## The maximum shift of a host atom, outward shift of the neighbours and defect formation energy of iodine vacancies

Here we turn to 9 iodine vacancies, whose maximum shift of a host atom, outward shift of the neighbours and defect formation energy were calculated with PET-OMat-S. All calculations were made in UPET 0.3.1, and the table below sets out the results.

| crystal | crystal structure | defect | max. shift of a host atom (Å) | mean outward shift of neighbours (Å) | defect formation energy (eV) |
|---|---|---|---|---|---|
| Y3C2I | P-3m1 | I vacancy, cell of 23 atoms | 0.01 | 0.004 | 2.6 |
| La2Ir2I | P6_3/mmc | I vacancy, cell of 29 atoms | 0.04 | 0.007 | 3.2 |
| Ca2IN | R-3m | I vacancy, cell of 27 atoms | 0.09 | 0.042 | 2.7 |
| YCI | – | I vacancy, sheet, cell of 23 atoms | 0.15 | 0.135 | 2.4 |
| TlI | I4/mmm | I vacancy, +1% biaxial strain in the (001) plane, cell of 31 atoms | 0.19 | 0.187 | 1.9 |
| Cs3La3Si2I4 | Cc | I vacancy (site 2 of 4), cell of 23 atoms | 0.37 | 0.046 | 3.5 |
| TlPbI3 | Cmcm | I vacancy (site 2 of 2), cell of 29 atoms | 0.43 | 0.365 | 1.8 |
| CsGeI3 | R3m | I vacancy, cell of 44 atoms | 0.49 | 0.246 | 1.5 |
| CuI | zinc blende | I vacancy, cell of 31 atoms | 2.35 | 2.346 | 2.0 |

- Of all the crystals in the table, the I vacancy in CuI has the largest outward shift of the neighbours, 2.346 Å, and the I vacancy in Y3C2I the smallest, 0.004 Å.
- The maximum shift of a host atom tends to follow the outward shift of the neighbours. Crystals whose outward shift of the neighbours is larger mostly show a larger maximum shift of a host atom, though not in every case.
- Exceptions exist, and the I vacancy in YCI and the I vacancy in Cs3La3Si2I4 provide one. Although the I vacancy in YCI has the larger outward shift of the neighbours of the two, 0.135 Å against 0.046 Å, its maximum shift of a host atom of 0.15 Å is smaller than that of the I vacancy in Cs3La3Si2I4, 0.37 Å.

The defect energies assume neutral defects, with atoms exchanged with the pure elements.